For 7 crystals that contain gallium, band gaps were computed with VASP 6.6.1 at the PBEsol0 level and are collected below. The structures used here come from relaxations with HSE06. The formula alone determines the mean atomic mass listed in the table.

| crystal | structure | band gap (eV) | mean atomic mass (u) |
|---|---|---|---|
| GaInAsP | Pmm2 | 1.713 | 72.61 |
| GaInAsP | I-4m2 | 1.564 | 72.61 |
| GaInAsP | P222_1 | 1.787 | 72.61 |
| GaCd2CuS4 | I-42m | 2.477 | 60.79 |
| GaInAsP | Ima2 | 1.666 | 72.61 |
| Al3Ga3Sb2As3P | Cm | 2.134 | 65.78 |
| La2ScGaO6 | C2/m | 6.265 | 48.85 |

Crystals with a larger band gap tend to have a lower mean atomic mass. Among all entries, La2ScGaO6 has the largest band gap at 6.265 eV, while GaInAsP (I-4m2) has the smallest at 1.564 eV. Among the 4 crystals that contain indium, the mean band gap is 1.683 eV. For all others it is 3.625 eV.